Calculated effective electron mass and band gap of crystals of four elements

This entry collects the effective electron mass and band gap of 9 crystals of four elements. The values are results of mBJ calculations performed with VASP 6.6.1. The crystal structures had previously been relaxed with PBE, and these calculations were made on the relaxed structures. The column of mean atomic mass is derived from the chemical formulae rather than from the calculations.

```
crystal      structure  mean atomic mass (u)  electron mass (mₑ)  band gap (eV)
ZnIn6SiN8         P3m1                    56                0.13           0.69
Al2Au2TeSe3         C2                   102                0.20           1.50
Y2ScInN4           R3m                    49                0.50           1.76
AlGa4InN6         P3m1                    42                0.26           1.95
ZnCdGeO4          Pmma                    45                0.31           2.30
Cs4Ga3BSe12         P1                    85                1.55           2.45
Ba2ZrTiO6         Pmm2                    51                1.04           3.21
MgTa2SnO8         Amm2                    53                1.29           3.47
Li16Sb2N8O         R-3                    18                0.57           3.67
```

The values of effective electron mass lie between 0.13 mₑ, found for ZnIn6SiN8, and 1.55 mₑ, found for Cs4Ga3BSe12. In general, a larger effective electron mass is accompanied by a larger band gap, though the relation is not strict. The tendency does not hold for Cs4Ga3BSe12 and Li16Sb2N8O. With an effective electron mass of 1.55 mₑ, Cs4Ga3BSe12 lies above Li16Sb2N8O at 0.57 mₑ, yet the band gap of Cs4Ga3BSe12 is smaller, with 2.45 eV against 3.67 eV. The mean effective electron mass is 0.30 mₑ for the 3 crystals that contain indium, as against 0.83 mₑ for the rest of the table.